Exercise: minimum optical phonon frequency and estimated Vickers hardness for a set of crystals that contain arsenic

For this exercise, the minimum optical phonon frequency and estimated Vickers hardness of 19 crystals that contain arsenic were calculated with PET-OMat-S, using UPET 0.3.1, and collected in the table below.

```
crystal       structure  min. optical phonon at Γ (cm⁻¹)  estimated Vickers hardness (GPa)
Al2InAsN2         I-4m2                              123                                 8
Al2AsP            P-4m2                              117                                 6
Al6AsP5            C222                              111                                 7
Al5As2P3             Cm                               84                                 7
AlAs               Pa-3                               82                                 6
Al8As7P            Pmm2                               70                                 6
AlInBAs3             Cm                               70                                 6
Ga2AsP             P3m1                               60                                 6
AlGaInAs3          Imm2                               57                                 5
In3AsP2           I-4m2                               55                                 4
Al6SbAs5             Cm                               54                                 6
GaAs           wurtzite                               52                                 6
Al4SbAs3           P3m1                               46                                 5
Ga3InSbAs3         Pmm2                               45                                 5
Al2In4As3P3          Cm                               45                                 5
Al3Ga3Sb4As2         Cm                               42                                 5
In5Sb2AsP2           Cm                               39                                 4
In5Sb3As2         I-4m2                               33                                 3
Ga5InAs6           P3m1                               33                                 5
```

- For the 6 entries that contain antimony, the mean minimum optical phonon frequency came to 43 cm⁻¹, whereas the other entries gave 74 cm⁻¹.
- When the crystals were compared by minimum optical phonon frequency and by estimated Vickers hardness, a higher minimum optical phonon frequency was mostly matched by a higher estimated Vickers hardness.
- This did not hold for In3AsP2 and Ga3InSbAs3. Although the minimum optical phonon frequency was higher for In3AsP2 (55 cm⁻¹) than for Ga3InSbAs3 (45 cm⁻¹), the estimated Vickers hardness of In3AsP2 (4 GPa) was lower than that of Ga3InSbAs3 (5 GPa).